We report the electron affinity and minimum direct gap of 10 films that contain antimony, calculated at the PBE+D3(BJ) level with CP2K. Geometry relaxation had been carried out with PBEsol before these calculations.

| crystal | crystal structure | film | electron affinity (eV) | minimum direct gap (eV) |
|---|---|---|---|---|
| Al2In3Sb4As(11-20) | R3m | 8.9 Å | 3.9 | 1.1 |
| Ga4InSbAs4(11-20) | R3m | 6.2 Å | 4.5 | 0.4 |
| GaInSbP(11-20) | R3m | 8.4 Å | 3.9 | 1.0 |
| KSbO2(001) | C2/c | 9.2 Å | 2.4 | 2.0 |
| In2SbP(11-20) | R3m | 4.4 Å | 3.6 | 1.7 |
| Al2Ga2SbAs3(11-20) | R3m | 10.2 Å | 4.4 | 1.0 |
| In5Sb2As3(11-20) | R3m | 8.9 Å | 3.9 | 0.8 |
| CaCd2Sb2(10-11) | P-3m1 | 10.6 Å | 3.8 | 0.8 |
| NaSbTeSe(11-20) | R3m | 10.6 Å | 3.8 | 0.8 |
| CuSbS2(100) | Pnma | 6.0 Å | 4.6 | 0.4 |

Crystals with a larger electron affinity tend to have a smaller minimum direct gap. This does not hold for Al2In3Sb4As(11-20) and CaCd2Sb2(10-11): Al2In3Sb4As(11-20) has the larger electron affinity (3.9 eV against 3.8 eV), but its minimum direct gap is larger (1.1 eV against 0.8 eV).